### Point defects in crystals that contain oxygen: defect formation energy and outward shift of the neighbours

Below you find the defect formation energy and outward shift of the neighbours of 17 point defects in crystals that contain oxygen. None of these values were measured. They were calculated with MACE-MPA-0+D3(BJ) in MACE.

```
crystal	crystal structure	defect	defect formation energy (eV)	mean outward shift of neighbours (Å)
SiGeO4	C222_1	Si-on-Ge antisite, cell of 24 atoms	-3.566	-0.12
In2Ge2O7	Fd-3m	O vacancy (4-fold site), cell of 43 atoms	4.816	-0.09
Al2O3	C2/m	O vacancy (site 2 of 3), cell of 29 atoms	8.100	-0.03
ZrSO	P4/nmm	S vacancy, cell of 23 atoms	3.245	-0.03
Zr3HfO8	Pmm2	Hf-on-Zr antisite (site 1 of 2), cell of 24 atoms	-0.622	-0.03
ThSeO	P4/nmm	Se vacancy, cell of 23 atoms	3.896	-0.03
ZrTiPb2O6	Pmm2	O vacancy (next to 2 Zr), cell of 29 atoms	5.256	0.02
SiO2	rutile	O vacancy, cell of 23 atoms	3.555	0.02
HfGeSn2O8	Pm	Sn vacancy (site 1 of 2), cell of 23 atoms	11.747	0.07
K3TaNb2O9	P4mm	O vacancy (site 3 of 6), cell of 29 atoms	4.967	0.08
ZrHfTi2O8	Pm	Hf-on-Ti antisite (site 1 of 2), cell of 24 atoms	-1.215	0.08
Zr2HfTiO8	Pm	O vacancy (site 5 of 8), cell of 23 atoms	4.562	0.10
ZrGeO4	I4_1/a	Ge vacancy, cell of 23 atoms	10.752	0.12
MgZn4O5	R3m	Zn vacancy (site 1 of 4), cell of 29 atoms	5.049	0.16
HfGeO4	Cmmm	Ge vacancy, cell of 23 atoms	10.722	0.23
TiO2	P4_2/mnm	Ti vacancy, −1.2% biaxial strain in the (001) plane, cell of 23 atoms	13.310	0.26
HfTi3O8	P2/m	Ti vacancy (site 1 of 2), cell of 23 atoms	13.430	0.31
```

Let us start with the outward shift of the neighbours. The Ti vacancy in HfTi3O8 has the largest outward shift of the neighbours in the table, at 0.31 Å. The Si-on-Ge antisite in SiGeO4 has the smallest, at -0.12 Å. Now compare the defect formation energy with the outward shift of the neighbours. Crystals with a higher defect formation energy mostly have a larger outward shift of the neighbours as well. This is a tendency, not a strict rule.

Be careful with this trend. For the O vacancy in In2Ge2O7, the defect formation energy is 4.816 eV and the outward shift of the neighbours is -0.09 Å. For the Hf-on-Ti antisite in ZrHfTi2O8, the defect formation energy is -1.215 eV and the outward shift of the neighbours is 0.08 Å. Here the higher defect formation energy comes with an outward shift of the neighbours that is smaller. Here is one more case that does not follow the tendency. It concerns the O vacancy in Al2O3 and the O vacancy in Zr2HfTiO8. The O vacancy in Al2O3 has a higher defect formation energy than the O vacancy in Zr2HfTiO8 (8.100 eV and 4.562 eV). But the O vacancy in Al2O3 has a smaller outward shift of the neighbours (-0.03 Å and 0.10 Å). Take the 5 crystals that contain titanium. Their outward shift of the neighbours averages 0.15 Å. The other crystals average 0.03 Å. The defect energies are for atoms exchanged with the pure elements. All of the defects are neutral.